The table lists the maximum atomic spin moment and change in volume per atom of 12 point defects in crystals that contain calcium, calculated with PBEsol in VASP.

| crystal | crystal structure | defect | max. spin moment of an atom (μB) | change in volume (%) |
|---|---|---|---|---|
| CaH12I2O6 | P321 | Se-doped, cell of 42 atoms | 0.436 | -3.24 |
| CaPbF4 | P2_1/m | 6.25% O | 0.345 | -1.51 |
| CaMgF4 | P4/mmm | Ag-doped, cell of 24 atoms | 0.558 | -0.35 |
| CaRhO3 | Cmcm | 8.33% N | 0.353 | -0.15 |
| Ca4BiAs | I4mm | Si-doped, cell of 30 atoms | 0.012 | -0.07 |
| Ba2CaOsO6 | Fm-3m | Rb-doped, cell of 40 atoms | 0.828 | 0.01 |
| CaCo2As2 | I4/mmm | Ni-doped, cell of 25 atoms | 0.678 | 0.19 |
| Ca3SiO5 | R3m | N-doped, cell of 27 atoms | 0.417 | 0.53 |
| Sr2CaTeO6 | P2_1/c | 4.17% N | 0.510 | 0.59 |
| Ca2Nb2O7 | Fd-3m | Zr-doped, cell of 44 atoms | 0.192 | 0.61 |
| CaCl2 | Pnnm | 12.5% Sb | 0.365 | 2.09 |
| CaHfNi10 | P6/mmm | 3.33% Cd | 0.281 | 2.09 |

We find no clear link between the change in volume per atom and the maximum atomic spin moment in this set.